## Density of states near the Fermi level, change in volume per atom and distance to the site's neighbours for a set of point defects in crystals that contain aluminium

The table lists density of states near the Fermi level, change in volume per atom and distance to the site's neighbours for 11 point defects in crystals that contain aluminium. All values were calculated with LDA in the unnamed code.

\begin{tabular}{lrrrrr}
\hline
crystal & crystal structure & defect & DOS within 0.4 eV of the Fermi level (states/eV per atom) & change in volume (\%) & mean distance to neighbours (Å) \\
\hline
HfAl3 & I4/mmm & Mo-doped, cell of 40 atoms & 0.309 & -1.184 & 2.80 \\
Al3GaIn2As6 & C2/m & Ge-doped, cell of 36 atoms & 0.377 & -0.702 & 2.84 \\
AlCu & C2/m & Co-doped, cell of 30 atoms & 0.216 & -0.644 & 2.51 \\
MgSc4Al2Cd & R-3m & Ag-doped, cell of 32 atoms & 0.731 & -0.438 & 2.89 \\
Al4Cu15 & P4/mmm & 25\% Zn & 0.292 & -0.413 & 2.53 \\
Al5Ag & P2/m & Ti-doped, cell of 36 atoms & 0.399 & -0.286 & 2.79 \\
TaAl3 & I4/mmm & 11.1\% Zr & 0.199 & 1.088 & 2.82 \\
Ti5Al2C3 & R-3m & 25\% In & 0.344 & 1.500 & 3.00 \\
AlNi & CsCl type & Sb-doped, cell of 32 atoms & 0.391 & 2.077 & 2.52 \\
Al8Co3Ni4Rh & P4/mmm & 12.5\% Cd & 0.505 & 2.926 & 2.79 \\
Al2Cu & I4/mcm & 25\% Ti & 0.435 & 6.084 & 2.63 \\
\hline
\end{tabular}

Across these crystals, knowing the distance to the site's neighbours says little about the change in volume per atom. The distance to the site's neighbours barely separates Mo-doped HfAl3 (2.80 Å) from Al8Co3Ni4Rh with 12.5% Cd (2.79 Å), whereas the change in volume per atom does: -1.184 % against 2.926 %.